Here we compare 14 crystals that contain nitrogen in terms of their formation energy, elastic constant C11 and shear modulus. The values were computed with r2SCAN, using the unnamed plane-wave code.

| crystal | formation energy (eV/atom) | C11 (GPa) | shear modulus (GPa) |
|---|---|---|---|
| Ti2NbC2N (I4mm) | -1.2295 | 566.09 | 207.97 |
| TaNb2CN2 (P-6m2) | -1.0074 | 582.20 | 201.75 |
| Nb2WCN2 (P-6m2) | -0.7439 | 575.59 | 198.13 |
| ZrHf2C2N (P-3m1) | -1.4345 | 508.54 | 192.21 |
| Ti2MoCN2 (I4/mmm) | -1.2450 | 590.68 | 187.84 |
| TaMo2N3 (P-62m) | -0.7171 | 643.86 | 187.14 |
| Ge3N4 (Fd-3m) | -0.0557 | 404.24 | 181.93 |
| Ga3AlN4 (R-3m) | -0.4841 | 542.55 | 174.45 |
| YSc4N5 (I4/m) | -2.1056 | 400.80 | 154.26 |
| Zr2TiNbN4 (P-6m2) | -1.6881 | 516.12 | 148.33 |
| Sc3InN (Pm-3m) | -1.2943 | 227.55 | 89.50 |
| CdWN2 (P6_3/mmc) | -0.1814 | 482.13 | 87.82 |
| GaIn3N4 (P3m1) | -0.1759 | 234.41 | 62.90 |
| La3InN (Pm-3m) | -1.0433 | 133.57 | 45.26 |

The formation energy spans a range from -2.1056 eV/atom for YSc4N5 to -0.0557 eV/atom for Ge3N4. Knowing the formation energy of a crystal here tells us little about its shear modulus, since the two do not appear to be related in any clear way. The 3 crystals that contain titanium have a mean formation energy of -1.3875 eV/atom, the others one of -0.8403 eV/atom. A word of caution is in order. Such calculations do not establish that all of these crystals can be made, and some exist only on paper.